## Band gaps in crystals of three elements, calculated values

Below are 9 crystals of three elements. The columns give their band gaps. These values come from PBE0 calculations in PySCF. A separate relaxation with PBEsol gave the crystal structures. The mean atomic mass does not come from the calculations. The formula fixes it.

```
crystal                    band gap (eV)  mean atomic mass (u)
K2AgCl3 (P-3m1)                    4.639                  48.7
K2AgI3 (P-3m1)                     4.053                  94.5
GeSnTe2 (Cm)                       1.092                 111.6
Sr3PbO (Pm-3m)                     0.000                  97.2
Al4Bi3As (P-4m2)                   1.304                 101.2
Rb2Sn2O3 (R-3m)                    2.317                  65.2
PbTiO3 (cubic perovskite)          3.426                  60.6
K2AgBr3 (P-3m1)                    4.130                  71.0
Hg2TeSe (P3m1)                     0.000                 151.9
```

The band gap mostly falls as the mean atomic mass grows. A few crystals may break this pattern. Compare K2AgI3 with Rb2Sn2O3. The mean atomic mass is higher for K2AgI3, at 94.5 u against 65.2 u. The band gap of K2AgI3, 4.053 eV, is nevertheless larger than that of Rb2Sn2O3, 2.317 eV. In the series K2AgCl3 4.639 eV, K2AgBr3 4.130 eV, K2AgI3 4.053 eV, one element moves down its group. The band gap decreases every time. The 3 crystals that contain potassium have a mean band gap of 4.274 eV. The remaining crystals average 1.357 eV.